### Films that contain nitrogen and their electron affinity, ionisation energy and minimum direct gap

For 8 films that contain nitrogen, the table gives the electron affinity, ionisation energy and minimum direct gap. The calculations used LAK as implemented in VASP. Before these calculations, the structures were relaxed with PBEsol.

| crystal | crystal structure | film | electron affinity (eV) | ionisation energy (eV) | minimum direct gap (eV) |
|---|---|---|---|---|---|
| NbN(110) | I4_1md | 7.1 Å | 2.59 | 2.757 | 0.18 |
| InN(110) | – | 11 Å, In at the surface | 4.79 | 5.465 | 0.71 |
| Ba3GaN3(0001) | P6_3/m | 11.4 Å | 2.10 | 2.942 | 0.94 |
| ScN(11-20) | P6_3/mmc | 9.2 Å | 2.06 | 3.271 | 1.21 |
| ScInN2(110) | P4/mmm | 9.1 Å | 3.28 | 3.920 | 1.24 |
| Si3N4(0001) | P6_3/m | 5.8 Å | 3.52 | 6.436 | 2.92 |
| AlN(11-20) | wurtzite | 9.3 Å | 2.57 | 6.122 | 3.55 |
| BN(110) | zinc blende | 8.9 Å | 3.74 | 6.931 | 3.63 |

- The ionisation energy and the minimum direct gap tend to rise together.
- For InN(110) and ScN(11-20) the order is not as expected. InN(110) has a higher ionisation energy (5.465 eV against 3.271 eV) and a smaller minimum direct gap (0.71 eV against 1.21 eV).
- At 3.63 eV, the minimum direct gap of BN(110) is the largest in the set. The minimum direct gap of NbN(110) is the smallest, at 0.18 eV.